### Elastic constant C44 and mean nearest-neighbour distance for crystals that contain selenium

We calculated the elastic constant C44 and mean nearest-neighbour distance of 7 crystals that contain selenium with PET-OMat-S, using UPET, and the results are listed below.

| crystal | structure | C44 (GPa) | mean nearest-neighbour distance (Å) |
|---|---|---|---|
| Be2CdHgSe4 | P3m1 | 23.2 | 2.36 |
| Zn4TeSe2S | P3m1 | 20.9 | 2.47 |
| Zn6TeSe5 | P3m1 | 21.1 | 2.50 |
| Mg4TeSeS2 | P-4m2 | 20.0 | 2.55 |
| Li2NbVSe6 | P4/m | 0.4 | 2.58 |
| RbLiSe | P4/nmm | 12.0 | 2.94 |
| Pb8Te3Se4S | P3m1 | 8.7 | 3.00 |

- The mean nearest-neighbour distance ranges from 2.36 Å for Be2CdHgSe4 up to 3.00 Å for Pb8Te3Se4S.
- If you compare pairs of crystals, the one with the higher elastic constant C44 mostly has the smaller mean nearest-neighbour distance.
- An example that breaks the pattern: Zn6TeSe5 (elastic constant C44 21.1 GPa, mean nearest-neighbour distance 2.50 Å) and Zn4TeSe2S (elastic constant C44 20.9 GPa, mean nearest-neighbour distance 2.47 Å). Although the elastic constant C44 of Zn6TeSe5 is higher, its mean nearest-neighbour distance is larger.